Calculated values of density and mean nearest-neighbour distance are tabulated for 11 crystals that contain zirconium. The method is PET-MAD-S 1.6 and the program UPET. The mean atomic mass is not a calculated result. It follows from the formula.

```
crystal        structure  density (g/cm³)  mean nearest-neighbour distance (Å)  mean atomic mass (u)
ZrSiO4          I4_1/amd             4.63                                 1.71                 30.55
Ba3ZrTi2O9          Pmm2             6.02                                 2.12                 49.53
ZrTi3Nb2N6        P4/mmm             6.67                                 2.12                 42.06
ZrAlN2             P-3m1             5.78                                 2.14                 36.55
ZrTaNb4N6           P3m1             9.25                                 2.21                 60.65
Zr2NbCN2            Imm2             7.29                                 2.25                 52.56
ZrSeO              P-4m2             4.63                                 2.27                 62.06
ZrWC                Ima2            11.91                                 2.42                 95.69
Zr2S           CdI2 type             5.84                                 2.59                 71.50
ZrPdSn      half-Heusler             8.19                                 2.75                105.45
ZrAg                R-3m             8.10                                 3.04                 99.55
```

- The mean nearest-neighbour distance ranges from 1.71 Å for ZrSiO4 to 3.04 Å for ZrAg.
- Crystals with a larger mean nearest-neighbour distance mostly have a higher mean atomic mass as well.
- ZrAlN2 and Ba3ZrTi2O9 go against this: ZrAlN2 has the larger mean nearest-neighbour distance (2.14 Å against 2.12 Å), yet its mean atomic mass is lower (36.55 u against 49.53 u).